Below you'll find volume per atom and density for 18 crystals of two elements. These are calculated values. I used MACE with MACE-MPA-0.

```
crystal           volume per atom (Å³)  density (g/cm³)
LaIr5 (P6/mmm)                  18.244            16.69
MgAl5 (P2/m)                    17.331             2.54
AgAu (CsCl type)                18.189            13.92
RuO2 (fluorite)                  9.692             7.60
Co3Ir (Pmm2)                    11.960            12.81
Co3Pt2 (P-3m1)                  13.216            14.25
HgS (wurtzite)                  27.160             7.11
Al2Co (Cmmm)                    12.854             4.86
InAg (R-3m)                     21.577             8.57
LiIn7 (P-6m2)                   25.926             6.49
NbAl3 (I4/mmm)                  15.473             4.66
CrP (rock salt)                 13.430             5.13
PtIr3 (Pmmn)                    14.584            21.97
Si3Sn (R3m)                     23.968             3.52
Au3Mo (Fm-3m)                   17.505            16.29
MgAl3 (Cmmm)                    17.828             2.45
Re3O4 (R-3m)                    10.440            14.15
FeW (CsCl type)                 13.368            14.89
```

I see no clear link between volume per atom and density in this table. Density is the mean atomic mass divided by the volume per atom. With mass in u and volume in Å³, multiply by 1.6605 to get g/cm³. I split the table. The 3 crystals that contain cobalt average 12.677 Å³ in volume per atom. The remaining ones average 17.648 Å³.